# Calculated formation energy, mean nearest-neighbour distance and band gap for crystals that contain fluorine

Using PBE+D3(BJ) in VASP 6.6.1, we calculated the formation energy, mean nearest-neighbour distance and band gap of 16 crystals that contain fluorine, which the table below summarizes. Such calculations leave open whether each crystal can be prepared. Some of them exist only on paper.

```
crystal	structure	formation energy (eV/atom)	mean nearest-neighbour distance (Å)	band gap (eV)
Ag4C2N3F3	P-62m	0.40	1.6719	0.00
NbBi2SbF2	P-6m2	-0.72	2.7737	0.00
SiPbN2F2	Cmmm	-0.81	1.9067	0.00
HgIF	P-4m2	-0.93	2.5501	0.53
AgF2	P2_1/c	-1.11	2.0935	0.00
LuAgPF	R3m	-1.57	2.4325	0.44
NaLuH2F2	R3m	-2.03	2.1840	4.23
ScCuCl2F2	P4mm	-2.18	2.2470	0.00
CsTlF3	cubic perovskite	-2.24	2.5755	0.00
BiF3	Fm-3m	-2.26	2.4804	4.04
AgSiF6	P-1	-2.31	1.7646	0.00
BiF3	P6_3/mmc	-2.45	2.3586	5.20
TaPF8	Cmmm	-2.53	1.8465	2.49
KNaF2	R-3m	-2.78	2.4464	6.13
TiSnF8	Cmmm	-2.83	1.8923	3.62
ZrF4	Ccce	-3.65	2.1256	5.57
```

The highest formation energy in the set belongs to Ag4C2N3F3, at 0.40 eV/atom, while ZrF4 has the lowest formation energy, at −3.65 eV/atom. The formation energy mostly decreases as the band gap increases. The trend does not hold for HgIF and CsTlF3. Although the band gap of HgIF is larger (0.53 eV compared with 0.00 eV), its formation energy is higher, at −0.93 eV/atom against −2.24 eV/atom. A further exception involves LuAgPF and AgSiF6: LuAgPF has the larger band gap (0.44 eV against 0.00 eV for AgSiF6), while its formation energy (−1.57 eV/atom) is higher than that of AgSiF6 (−2.31 eV/atom). For the 4 crystals that contain silver, the mean formation energy is −1.15 eV/atom. The remaining crystals average −2.12 eV/atom.